Listed below are 8 crystals of space group I4_1md that contain germanium with their formation energy, lattice parameter a and density. The values were calculated in Quantum ESPRESSO at the PBE level. The mean atomic mass was obtained from the formula of each crystal, not from the calculations.

<table>
<tr><th>crystal</th><th>formation energy (eV/atom)</th><th>a (Å)</th><th>mean atomic mass (u)</th><th>density (g/cm³)</th></tr>
<tr><td>LaIrGe</td><td>−0.8284</td><td>4.382</td><td>134.6</td><td>9.73</td></tr>
<tr><td>LaPtGe</td><td>−1.0868</td><td>4.304</td><td>135.5</td><td>9.65</td></tr>
<tr><td>TaMoSi2Ge2</td><td>−0.2635</td><td>4.681</td><td>79.7</td><td>8.80</td></tr>
<tr><td>HfGeO4</td><td>−2.4631</td><td>6.629</td><td>52.5</td><td>7.69</td></tr>
<tr><td>GeSnO4</td><td>−1.5344</td><td>6.615</td><td>42.6</td><td>6.31</td></tr>
<tr><td>LaAlGe</td><td>−0.7178</td><td>4.372</td><td>79.5</td><td>5.58</td></tr>
<tr><td>LaMgGe</td><td>−0.5481</td><td>4.461</td><td>78.6</td><td>5.01</td></tr>
<tr><td>TiGeO4</td><td>−2.2676</td><td>6.437</td><td>30.7</td><td>4.99</td></tr>
</table>

Crystals with a higher mean atomic mass mostly had a smaller lattice parameter a. One counterexample was HfGeO4, whose mean atomic mass of 52.5 u was higher than that of TiGeO4, at 30.7 u. Its lattice parameter a, 6.629 Å, was nevertheless larger than the 6.437 Å found for TiGeO4. No crystal in the table had a lattice parameter a above that of HfGeO4, which was 6.629 Å, or below that of LaPtGe, which was 4.304 Å. Averaged over the 3 crystals that contain oxygen, the lattice parameter a was 6.560 Å. For the rest it was 4.440 Å.